The following table holds calculated values. It gives the degree of spin polarisation near the Fermi level and maximum atomic spin moment for 7 crystals that contain cobalt. The calculations used PW91 in SIESTA. The geometries come from an earlier relaxation with PBEsol, a separate method.

| crystal | degree of spin polarisation (%) | max. spin moment of an atom (μB) |
|---|---|---|
| BaCo2As2 (I4/mmm) | 22.71 | 0.228 |
| Co5Re3 (Pmm2) | 24.53 | 1.344 |
| Fe2CoPt (Pmmm) | 65.90 | 2.736 |
| Co3NiCu4 (C2) | 68.79 | 1.595 |
| Co3Cu (Pmmm) | 72.71 | 1.647 |
| CoNi6Pd (P4/mmm) | 75.92 | 1.798 |
| Mn2CoNiSb2 (R3m) | 90.56 | 3.446 |

Crystals with a larger maximum atomic spin moment mostly have a higher degree of spin polarisation near the Fermi level as well. Fe2CoPt and Co3Cu go against this tendency. The maximum atomic spin moment of Fe2CoPt is larger, at 2.736 μB against 1.647 μB. Yet its degree of spin polarisation near the Fermi level is lower, at 65.90 % against 72.71 %. The 3 crystals that contain nickel have a mean degree of spin polarisation near the Fermi level of 78.42 %. The remaining crystals have a mean of 46.46 %.